Results on mean nearest-neighbour distance and surface energy for films with (100) faces that contain nickel

For 15 films with (100) faces that contain nickel, the mean nearest-neighbour distance and surface energy have been calculated with MACE-MPA-0, using MACE 0.3.16. The results are collected in the table below.

```
crystal	crystal structure	film	mean nearest-neighbour distance (Å)	surface energy (J/m²)
CoNiCu(100)	I4mm	3.7 Å	2.3846	2.1
Ni2B(100)	I4/mcm	5.0 Å	2.0016	3.1
CoNi2Si6(100)	I4/mmm	5.7 Å	2.3086	1.4
Al2CoNi(100)	P2_1	9.1 Å	2.3992	1.9
Ni4Pt(100)	C2/m	10.8 Å	2.4556	2.3
NiPdSi2(100)	Pmn2_1	5.1 Å	2.3258	1.5
NiPtSiGe(100)	Pmn2_1	5.2 Å	2.3552	1.4
SrNiCuAs2(100)	I-4m2	6.2 Å	2.5236	0.8
NiPdGe2(100)	Pmn2_1	5.2 Å	2.4135	1.1
Ni2SiGe(100)	P2_1	4.7 Å	2.3833	0.8
Fe3Co2Ni(100)	Cmmm	7.8 Å	2.4258	2.3
VNi2(100)	Immm	3.7 Å	2.3591	2.5
NbNi3(100)	Pmmn	4.3 Å	2.4614	2.0
NiCu2Sn(100)	Ama2	6.5 Å	2.5995	1.0
FeNi3(100)	I4/mmm	5.2 Å	2.4518	2.4
```

For these crystals, mean nearest-neighbour distance and surface energy appear to vary independently of each other. An almost identical mean nearest-neighbour distance, 2.4135 Å for NiPdGe2(100) and 2.4258 Å for Fe3Co2Ni(100), does not lead to a similar surface energy. The values are 1.1 J/m² and 2.3 J/m².